# Computed density of states near the Fermi level, change in volume per atom and distance to the site's neighbours, point defects in crystals that contain palladium

The table lists density of states near the Fermi level, change in volume per atom and distance to the site's neighbours for 11 point defects in crystals that contain palladium, calculated with PBE in VASP.

```
crystal	crystal structure	defect	DOS within 0.4 eV of the Fermi level (states/eV per atom)	change in volume (%)	mean distance to neighbours (Å)
PdPtSi2	Pmn2_1	12.5% Sb	0.32	5.04	2.7849
BaPd2BiSb	Pmm2	25% Au	0.46	2.05	2.8490
Al3Pd2	P-3m1	Cd-doped, cell of 30 atoms	0.27	1.65	2.6991
Co5Pd	P-6m2	20% Fe	1.01	1.57	2.5991
Fe3Ni4Pd4Pt	Pm	25% Ag	0.91	1.43	2.7374
AuPdSn2	P-3m1	Ga-doped, cell of 36 atoms	0.41	1.10	2.8493
PdPt3Si4	Pm	6.25% As	0.29	1.09	2.7091
Ni3Pd3Si2Ge	P-6	Zn-doped, cell of 27 atoms	0.37	0.79	2.5561
Ni2Pd	I4/mmm	Zn-doped, cell of 27 atoms	1.43	0.64	2.6068
Pd4SiGe	P-6	Zn-doped, cell of 36 atoms	0.29	-0.03	2.6453
CaPd2	cubic Laves	Ni-doped, cell of 24 atoms	0.55	-1.18	2.6361
```

The density of states near the Fermi level spans 0.27 states/eV per atom (Cd-doped Al3Pd2) to 1.43 states/eV per atom (Zn-doped Ni2Pd). This table shows no consistent relation between the density of states near the Fermi level and the distance to the site's neighbours. The mean density of states near the Fermi level is 0.90 states/eV per atom among the 3 crystals that contain nickel and 0.45 states/eV per atom among the rest.